This page collects the electron affinity, minimum direct gap and ionisation energy of 8 films with (11-20) faces, as calculated with HSEsol in VASP. The crystal structures were relaxed beforehand with PBE.

```
crystal           crystal structure    film  electron affinity (eV)  minimum direct gap (eV)  ionisation energy (eV)
BN(11-20)                  wurtzite   7.7 Å                   2.204                    5.612                   7.571
Cd2SeS(11-20)                  P3m1   8.6 Å                   4.114                    2.539                   6.651
B2PN(11-20)                     R3m   8.7 Å                   4.212                    1.865                   5.332
B2SbAs(11-20)                  P3m1   7.1 Å                   4.010                    1.768                   5.434
BaYbPBr(11-20)                  R3m   6.7 Å                   2.240                    1.335                   3.522
GeTe(11-20)                     R3m   8.5 Å                   4.103                    1.273                   5.107
SnPb2SeS2(11-20)               P3m1   6.4 Å                   3.833                    1.121                   4.728
GaInSb2(11-20)                  R3m  11.4 Å                   3.998                    0.969                   4.967
```

Crystals with a higher ionisation energy mostly show a larger minimum direct gap as well, with some exceptions. This does not hold for GaInSb2(11-20) and BaYbPBr(11-20). The ionisation energy of GaInSb2(11-20) is higher (4.967 eV against 3.522 eV), but its minimum direct gap of 0.969 eV is smaller than the 1.335 eV of BaYbPBr(11-20). The minimum direct gap ranges from 0.969 eV for GaInSb2(11-20) up to 5.612 eV for BN(11-20).